### A comparison of formation energy, density and minimum direct gap among crystals that contain aluminium

The following table summarises calculated formation energy, density and minimum direct gap for 14 crystals that contain aluminium, obtained with PBEsol in the unnamed code.

| crystal | structure | formation energy (eV/atom) | density (g/cm³) | minimum direct gap (eV) |
|---|---|---|---|---|
| Ba2TaAlO6 | P4/mmm | -3.069 | 7.6 | 1.33 |
| LaYAl2O6 | R32 | -3.385 | 6.0 | 4.56 |
| AlIn2BN4 | Cm | -0.307 | 5.9 | 0.75 |
| Al2In3N5 | Imm2 | -0.535 | 5.9 | 0.70 |
| InAlN2 | Pna2_1 | -0.723 | 5.5 | 1.59 |
| AlBiS3 | R3c | -0.695 | 5.3 | 1.74 |
| AlGa3Sb4 | R3m | -0.121 | 5.2 | 0.18 |
| AlIn3Sb3P | R3m | -0.097 | 5.2 | 0.24 |
| Al5In3N8 | Cm | -0.839 | 5.0 | 1.40 |
| CaAlGaSe4 | I-4 | -1.039 | 4.2 | 2.31 |
| AlAs | Pa-3 | -0.316 | 4.1 | 0.35 |
| AlIn2BP4 | Cm | -0.108 | 4.0 | 0.20 |
| Cs2AlCuCl6 | Fm-3m | -1.550 | 4.0 | 0.64 |
| Al2SbP | R3m | -0.268 | 3.5 | 0.41 |

At 4.56 eV, the minimum direct gap of LaYAl2O6 is largest among these crystals, and at 0.18 eV, that of AlGa3Sb4 is smallest. The minimum direct gap and the formation energy broadly move in opposite directions. Where the minimum direct gap is larger, the formation energy is usually lower.

A counterexample is provided by AlBiS3, whose minimum direct gap of 1.74 eV is larger than the 0.64 eV of Cs2AlCuCl6, while its formation energy of -0.695 eV/atom is higher than that of Cs2AlCuCl6, which is -1.550 eV/atom. A further exception is found in InAlN2 and Ba2TaAlO6. With 1.59 eV, InAlN2 has a larger minimum direct gap than Ba2TaAlO6, which has 1.33 eV, but the formation energy of InAlN2, -0.723 eV/atom, is higher than the -3.069 eV/atom of Ba2TaAlO6. The 3 crystals that contain antimony have a mean minimum direct gap of 0.28 eV, while the mean for the remaining crystals is 1.42 eV.

Some of these crystals exist only on paper, and calculations of this kind do not reveal whether they can be made.